The table lists 15 silicon-doped crystals together with their maximum atomic spin moment and change in volume per atom, calculated with PBEsol in the unnamed code.

| crystal | crystal structure | defect | max. spin moment of an atom (μB) | change in volume (%) |
|---|---|---|---|---|
| VO2 | P4_2/mnm | Si-doped, cell of 24 atoms | 1.4 | 4.8 |
| ZnGeN2 | Pna2_1 | Si-doped, cell of 32 atoms | 0.2 | 4.5 |
| NaNO3 | R-3c | Si-doped, cell of 30 atoms | 0.2 | 3.2 |
| KPH2O4 | Fdd2 | Si-doped, cell of 32 atoms | 0.2 | 2.6 |
| NiO | R-3m | Si-doped, cell of 64 atoms | 1.3 | 1.5 |
| MgSe | rock salt | Si-doped, cell of 54 atoms | 0.7 | 0.3 |
| FeNi3 | Cu3Au type | Si-doped, cell of 32 atoms | 2.9 | 0.3 |
| Al2CuO4 | spinel | Si-doped, cell of 28 atoms | 0.5 | −0.6 |
| MgTe | wurtzite | Si-doped, cell of 36 atoms | 0.7 | −0.6 |
| RbKAs2F12 | P-1 | Si-doped, cell of 32 atoms | 0.1 | −0.7 |
| Al3Fe5 | Im-3m | Si-doped, cell of 32 atoms | 2.2 | −0.8 |
| NbAlO4 | Pnc2 | Si-doped, cell of 24 atoms | 0.1 | −1.3 |
| SrCaSb | I4/mmm | Si-doped, cell of 30 atoms | 0.0 | −1.4 |
| WO3 | P4/nmm | Si-doped, cell of 32 atoms | 0.7 | −3.7 |
| MoO3 | P2_1/c | Si-doped, cell of 32 atoms | 0.7 | −5.9 |

The largest maximum atomic spin moment in the table belongs to Si-doped FeNi3, with 2.9 μB, and the smallest to Si-doped SrCaSb, with 0.0 μB. For the crystals in the table, the maximum atomic spin moment does not follow the change in volume per atom in any evident way.